### Elastic constant C11, mean nearest-neighbour distance and elastic constant C12 of crystals that contain gold

This table gives 10 crystals that contain gold and their elastic constant C11, mean nearest-neighbour distance and elastic constant C12. All values come from SevenNet-l3i5 calculations run in SevenNet.

| crystal | structure | C11 (GPa) | mean nearest-neighbour distance (Å) | C12 (GPa) |
|---|---|---|---|---|
| InAuPdSn | P3m1 | 93.4 | 2.796 | 76 |
| Cu2AgAuSn4 | P3m1 | 82.8 | 2.682 | 66 |
| Ga2Au | antifluorite | 75.9 | 2.692 | 66 |
| MgAu4Ge | P-6m2 | 113.5 | 2.733 | 104 |
| Y2AuO4 | I4/mmm | 330.1 | 2.199 | 159 |
| Au2BC2 | I4/mmm | 183.6 | 1.769 | 152 |
| Cs2AuPtO6 | Fm-3m | 2.8 | 2.245 | 90 |
| LaAuO3 | cubic perovskite | 368.9 | 2.250 | 134 |
| YCu4Au | F-43m | 165.8 | 2.657 | 101 |
| Cu2AuSn | P-6m2 | 86.2 | 2.568 | 105 |

The elastic constant C12 and the mean nearest-neighbour distance tend to move in opposite directions. A higher elastic constant C12 usually goes with a smaller mean nearest-neighbour distance. MgAu4Ge goes against this tendency when set beside Cu2AgAuSn4. Its elastic constant C12 is higher (104 GPa against 66 GPa). Its mean nearest-neighbour distance is larger (2.733 Å against 2.682 Å). An additional exception involves Cu2AuSn and Cs2AuPtO6. Cu2AuSn has a higher elastic constant C12, with 105 GPa against 90 GPa for Cs2AuPtO6. Its mean nearest-neighbour distance of 2.568 Å is nevertheless larger than the 2.245 Å of Cs2AuPtO6. The mean nearest-neighbour distance of InAuPdSn is 2.796 Å. This is the largest value in the table. The mean nearest-neighbour distance of Au2BC2 is the smallest, at 1.769 Å.